# Computed Fermi velocity and density of states near the Fermi level of crystals of three elements

We computed Fermi velocity and density of states near the Fermi level with LDA in CP2K for 9 crystals of three elements, and the table gives the results. The geometries come from an earlier relaxation with PBEsol. The mean atomic mass column is not a result of the calculations but follows from the formula.

```
crystal     structure  mean Fermi velocity (×10⁵ m/s)  mean atomic mass (u)  DOS within 0.2 eV of the Fermi level (states/eV per atom)
CdPbTe2          R-3m                            5.24                 143.7                                                       0.16
NiCu2Hg        P4/mmm                            5.78                  96.6                                                       0.31
MgCuSn   half-Heusler                           10.65                  68.9                                                       0.32
MgScGe2          Amm2                            4.28                  53.6                                                       0.45
TiAlN2          P-4m2                            3.10                  25.7                                                       0.56
KTiSe2            R3m                            2.33                  61.2                                                       0.56
TiAlN2           P3m1                            1.85                  25.7                                                       0.58
TiVN2          P4/mmm                            5.16                  31.7                                                       0.63
ScCoH2           Pmmm                            2.90                  26.5                                                       0.64
```

For the density of states near the Fermi level, the extremes are ScCoH2 (0.64 states/eV per atom) and CdPbTe2 (0.16 states/eV per atom). On the whole, a crystal with a higher density of states near the Fermi level usually has a lower mean atomic mass. The tendency does not hold for TiVN2 and TiAlN2 (P-4m2). The density of states near the Fermi level is 0.63 states/eV per atom for TiVN2 and 0.56 states/eV per atom for TiAlN2 (P-4m2), while the mean atomic mass is 31.7 u and 25.7 u respectively, so the mean atomic mass of TiVN2 is higher. Taking the 4 crystals that contain titanium on their own gives a mean density of states near the Fermi level of 0.58 states/eV per atom, against 0.38 states/eV per atom for the others.